For 8 films with (11-20) faces, band gap, ionisation energy and surface energy were calculated with PBEsol using Quantum ESPRESSO. The results are tabulated below.

<table>
<tr><th>crystal</th><th>crystal structure</th><th>film</th><th>band gap (eV)</th><th>ionisation energy (eV)</th><th>surface energy (J/m²)</th></tr>
<tr><td>AlInO3(11-20)</td><td>R3c</td><td>10.3 Å</td><td>1.9</td><td>6.667</td><td>1.423</td></tr>
<tr><td>MgGeN2(11-20)</td><td>R3m</td><td>8.0 Å</td><td>0.7</td><td>4.989</td><td>1.263</td></tr>
<tr><td>AlGaO3(11-20)</td><td>R3m</td><td>9.2 Å</td><td>2.3</td><td>6.809</td><td>1.531</td></tr>
<tr><td>NaBiSe2(11-20)</td><td>R3m</td><td>7.4 Å</td><td>1.5</td><td>5.154</td><td>0.196</td></tr>
<tr><td>InTlS2(11-20)</td><td>P6_3/mmc</td><td>7.7 Å</td><td>1.4</td><td>5.363</td><td>0.345</td></tr>
<tr><td>In2AsN(11-20)</td><td>R3m</td><td>7.7 Å</td><td>0.3</td><td>4.832</td><td>0.373</td></tr>
<tr><td>K4ZnAs2(11-20)</td><td>R-3m</td><td>11.4 Å</td><td>0.5</td><td>2.837</td><td>0.301</td></tr>
<tr><td>AlAs(11-20)</td><td>wurtzite</td><td>14.0 Å</td><td>1.3</td><td>5.368</td><td>0.739</td></tr>
</table>

The ionisation energy is highest for AlGaO3(11-20), at 6.809 eV, and lowest for K4ZnAs2(11-20), at 2.837 eV. Crystals with a larger band gap mostly have a higher ionisation energy. The trend does not hold for NaBiSe2(11-20) and AlAs(11-20). With 1.5 eV against 1.3 eV, the band gap of NaBiSe2(11-20) is larger, while its ionisation energy, 5.154 eV against 5.368 eV, is lower. Averaged over the 3 crystals that contain aluminium, the ionisation energy is 6.281 eV. For the rest it is 4.635 eV.